## Calculated elastic constant C44 and elastic constant C11 of crystals that contain silicon

For each of 13 crystals that contain silicon, the table gives the elastic constant C44 and elastic constant C11, computed with PBEsol using the Quantum ESPRESSO code.

| crystal | structure | C44 (GPa) | C11 (GPa) |
|---|---|---|---|
| SiSe2 | P3_221 | 19.3 | 37.8 |
| SrCd2Si2 | I4/mmm | 33.2 | 100.8 |
| Hf2SiN4 | spinel | 147.1 | 439.0 |
| Ca3SiO | Pm-3m | 53.6 | 139.4 |
| SiGe | wurtzite | 45.1 | 166.5 |
| SrSi2 | P4_332 | 47.5 | 85.9 |
| Si3N4 | Fd-3m | 331.9 | 536.6 |
| SrAg2Si2 | I4/mmm | 57.2 | 147.0 |
| Mg2SiSe4 | spinel | 35.3 | 94.1 |
| SiSn | R-3m | 22.8 | 70.3 |
| SiGe | R-3m | 50.5 | 163.9 |
| CoNiSi | half-Heusler | 24.9 | 193.4 |
| CaSi2 | CdI2 type | 42.7 | 141.5 |

- The elastic constant C11 spans the range from 37.8 GPa for SiSe2 to 536.6 GPa for Si3N4.
- On the whole, crystals with a higher elastic constant C11 also have a higher elastic constant C44, though the rule is not strict.
- One pair that breaks the pattern is CoNiSi and Ca3SiO. Although CoNiSi has a higher elastic constant C11 (193.4 GPa, compared with 139.4 GPa for Ca3SiO), its elastic constant C44 is lower (24.9 GPa, compared with 53.6 GPa).